The table lists maximum atomic spin moment and formation energy for 15 crystals of space group P4/mmm that contain nickel. All values were calculated with PBE in VASP.

```
crystal       max. spin moment of an atom (μB)  formation energy (eV/atom)
FeNi4Ir2Ge                                2.86                       -0.12
VGa4Co2Ni13                               1.28                       -0.26
AlNi6Ru                                   1.30                       -0.16
MnAl4Co4Ni11                              3.09                       -0.30
RbCaNi4As4                                0.00                       -0.51
La2In8Ni                                  0.00                       -0.40
CrAlNi6                                   1.70                       -0.23
Al3Ni12Hg                                 0.32                       -0.27
Sc2Ga8Ni                                  0.00                       -0.46
VGa2Ni9                                   0.00                       -0.30
NbAl2Ni9                                  0.05                       -0.41
MnNi5Pt6                                  3.67                       -0.13
Co2NiRu3                                  1.43                        0.30
Co2NiPt                                   1.81                       -0.07
In2CoNi                                   0.89                        0.02
```

A higher formation energy mostly goes with a larger maximum atomic spin moment. In2CoNi does not follow this. Its formation energy is higher than that of MnAl4Co4Ni11, 0.02 eV/atom against -0.30 eV/atom. Yet its maximum atomic spin moment is smaller: 0.89 μB against 3.09 μB.